# Sheets that contain tin and their electron affinity and band gap

Each row is one of 10 sheets that contain tin. The columns give the electron affinity and band gap. These were calculated in VASP with r2SCAN+rVV10.

\begin{tabular}{lrrr}
\hline
crystal & form & electron affinity (eV) & band gap (eV) \\
\hline
ZrSnS4 & 5 layers & 6.43 & 0.394 \\
SnSe2 & 4 layers & 5.32 & 0.977 \\
PtSnSe4 & 3 layers & 5.01 & 0.668 \\
Sn3Se3S & 2 layers & 4.64 & 0.303 \\
SnPS3 & 3 layers & 4.10 & 1.747 \\
SnTe & 2 layers & 3.57 & 0.621 \\
SnSe & 2 layers & 3.49 & 1.149 \\
HfSnO3 & 2 layers & 2.53 & 2.718 \\
SnPHO3 & single layer & 1.94 & 4.437 \\
SnPbO2 & single layer & 1.94 & 2.980 \\
\hline
\end{tabular}

The band gap and the electron affinity tend to move in opposite directions. A larger band gap mostly goes with a smaller electron affinity. The tendency does not hold for SnSe2 and Sn3Se3S. The band gap of SnSe2 is larger (0.977 eV, against 0.303 eV for Sn3Se3S). Its electron affinity is larger (5.32 eV, against 4.64 eV). The largest value of the band gap is 4.437 eV, for SnPHO3. The smallest is 0.303 eV, for Sn3Se3S.